## Calculated values of band gap and ionisation energy for films with (010) faces

Here we gather the calculated band gap and ionisation energy of 12 films with (010) faces. Every value was obtained with HSE06@PBE using GPAW. The structures used here were not relaxed with the same method but had been relaxed beforehand with PBEsol.

```
crystal,crystal structure,film,band gap (eV),ionisation energy (eV)
BiF3(010),Pnma,3.6 Å,5.68,9.32
MgZnO2(010),Cm,6.5 Å,3.88,7.15
LiLa2TaO6(010),P2_1/c,11.5 Å,5.16,6.70
MgCd3Se2S2(010),Cm,6.3 Å,2.77,6.43
AlGa2InS6(010),Cm,7.4 Å,1.75,6.09
SrSnS3(010),Pnma,7.7 Å,1.92,6.09
AgBi2S3Br(010),P2_1/m,10.0 Å,2.04,5.98
Ga2AsN(010),Cm,16.0 Å,1.79,5.57
BiSbSe3(010),Cc,11.2 Å,1.49,5.30
SiGe(010),Imm2,"5.9 Å, H-capped",2.10,5.05
HfO2(010),–,"8 Å, Hf at the surface",3.35,4.91
Ge4Te2SeS(010),Cm,4.0 Å,1.10,4.81
```

The band gap ranges from 1.10 eV for Ge4Te2SeS(010) up to 5.68 eV for BiF3(010), so these two crystals mark the smallest and the largest band gap in the table. On the whole, the band gap and the ionisation energy rise together: where the band gap is larger, the ionisation energy is mostly higher too, with some exceptions. HfO2(010) and AlGa2InS6(010) run against this tendency. HfO2(010) has the larger band gap (3.35 eV against 1.75 eV), while its ionisation energy of 4.91 eV is lower than the 6.09 eV of AlGa2InS6(010). Among the crystals in the table, 3 contain oxygen. Their mean band gap is 4.13 eV, whereas the mean for the others is 2.29 eV.